The volume per atom and density of 12 crystals of two elements were calculated with PBEsol, using the unnamed code, and are collected in the table. The column for mean atomic mass is derived from the formula and does not depend on the calculations.

```
crystal             volume per atom (Å³)  density (g/cm³)  mean atomic mass (u)
AlAu2 (I4/mcm)                    17.594             13.2                 140.3
TaMn2 (P6_3/mmc)                  12.672             12.7                  96.9
TiTa (P3m1)                       17.407             10.9                 114.4
V3Pt (Pm-3n)                      13.432             10.8                  87.0
HfSn2 (P6_222)                    21.802             10.6                 138.6
PtSn2 (Pnnm)                      22.727             10.5                 144.2
PtGe2 (fluorite)                  17.989             10.5                 113.4
FeNi (Pmmn)                       10.818              8.8                  57.3
Ti2In5 (P4/mbm)                   20.904              7.6                  95.7
AlFe3 (Cu3Au type)                11.653              6.9                  48.6
PdSi2 (Pnnm)                      15.544              5.8                  54.2
TiAl3 (I4/mmm)                    15.565              3.4                  32.2
```

With 22.727 Å³, PtSn2 shows the largest volume per atom of the crystals listed, whereas FeNi shows the smallest volume per atom, 10.818 Å³. Crystals with a larger volume per atom tend to have a higher mean atomic mass. The tendency does not hold for Ti2In5 relative to TiTa: with 20.904 Å³ against 17.407 Å³, Ti2In5 has the larger volume per atom, but its mean atomic mass of 95.7 u is lower than that of TiTa, 114.4 u.